**Calculated Fermi velocity, maximum atomic spin moment and degree of spin polarisation near the Fermi level for crystals of space group I4/mmm**

For 9 crystals of space group I4/mmm, the Fermi velocity, maximum atomic spin moment and degree of spin polarisation near the Fermi level were calculated with PBEsol, using FLEUR MaX-R8.1, and are collected in the following table. Structural relaxation had been carried out beforehand with PBE. The mean atomic mass is listed for reference. It follows from the formula and is not a result of the calculations.

```json
[
  {"crystal": "Co3Cu", "mean Fermi velocity (×10⁵ m/s)": 2.5, "max. spin moment of an atom (μB)": 1.774, "mean atomic mass (u)": 60.09, "degree of spin polarisation (%)": 74.53},
  {"crystal": "Ni2Pt", "mean Fermi velocity (×10⁵ m/s)": 2.8, "max. spin moment of an atom (μB)": 0.732, "mean atomic mass (u)": 104.16, "degree of spin polarisation (%)": 70.02},
  {"crystal": "Ni3Cu", "mean Fermi velocity (×10⁵ m/s)": 2.1, "max. spin moment of an atom (μB)": 0.582, "mean atomic mass (u)": 59.91, "degree of spin polarisation (%)": 69.05},
  {"crystal": "MnAu2", "mean Fermi velocity (×10⁵ m/s)": 7.9, "max. spin moment of an atom (μB)": 3.897, "mean atomic mass (u)": 149.63, "degree of spin polarisation (%)": 4.65},
  {"crystal": "AlCo2Ni", "mean Fermi velocity (×10⁵ m/s)": 2.2, "max. spin moment of an atom (μB)": 1.293, "mean atomic mass (u)": 50.89, "degree of spin polarisation (%)": 68.52},
  {"crystal": "TiAl2Ni", "mean Fermi velocity (×10⁵ m/s)": 2.0, "max. spin moment of an atom (μB)": 0.383, "mean atomic mass (u)": 40.13, "degree of spin polarisation (%)": 4.59},
  {"crystal": "FeNi2", "mean Fermi velocity (×10⁵ m/s)": 3.6, "max. spin moment of an atom (μB)": 2.667, "mean atomic mass (u)": 57.74, "degree of spin polarisation (%)": 57.52},
  {"crystal": "FePt2", "mean Fermi velocity (×10⁵ m/s)": 5.1, "max. spin moment of an atom (μB)": 3.011, "mean atomic mass (u)": 148.67, "degree of spin polarisation (%)": 28.66},
  {"crystal": "FeCo2", "mean Fermi velocity (×10⁵ m/s)": 3.7, "max. spin moment of an atom (μB)": 2.587, "mean atomic mass (u)": 57.90, "degree of spin polarisation (%)": 51.51}
]
```

The Fermi velocity is highest for MnAu2 (7.9 ×10⁵ m/s) and lowest for TiAl2Ni (2.0 ×10⁵ m/s). A tendency can be seen for the Fermi velocity to be higher where the maximum atomic spin moment is larger.

Against this tendency, Co3Cu has a larger maximum atomic spin moment than Ni2Pt (1.774 μB against 0.732 μB) and still a lower Fermi velocity (2.5 ×10⁵ m/s against 2.8 ×10⁵ m/s). The 5 crystals that contain nickel have a mean Fermi velocity of 2.5 ×10⁵ m/s, and the others one of 4.8 ×10⁵ m/s.